## Films that contain aluminium, calculated ionisation energy, minimum direct gap and surface energy

For 10 films that contain aluminium, GPAW calculations at the LDA level give the ionisation energy, minimum direct gap and surface energy shown below.

```
crystal	crystal structure	film	ionisation energy (eV)	minimum direct gap (eV)	surface energy (J/m²)
AlInSbN(11-20)	R3m	3.8 Å	5.456	1.68	0.378
InAlSb2(11-20)	R3m	11.1 Å	4.913	0.74	0.595
NaAlSeS(11-20)	R3m	16.2 Å	5.081	1.87	0.597
AlGaSbAs(11-20)	P3m1	8.3 Å	5.247	1.38	0.636
AlIn3As4(010)	Cm	8.4 Å	5.217	1.05	0.681
AlInAsP(11-20)	R3m	4.1 Å	5.714	1.94	0.703
Al2In2As3P(010)	Cm	10.2 Å	5.350	1.12	0.740
AlAs(10-10)	wurtzite	13.8 Å	5.513	1.57	0.794
GaAlP2(100)	Pmn2_1	3.8 Å	6.079	2.12	0.822
AlN(10-10)	wurtzite	10.7 Å	5.902	2.82	2.480
```

The highest surface energy belongs to AlN(10-10) (2.480 J/m²), the lowest to AlInSbN(11-20) (0.378 J/m²). As ionisation energy rises, surface energy mostly rises too. AlInSbN(11-20) and AlIn3As4(010) break the pattern. The ionisation energy of AlInSbN(11-20) is higher (5.456 eV against 5.217 eV), but its surface energy is lower (0.378 J/m² against 0.681 J/m²).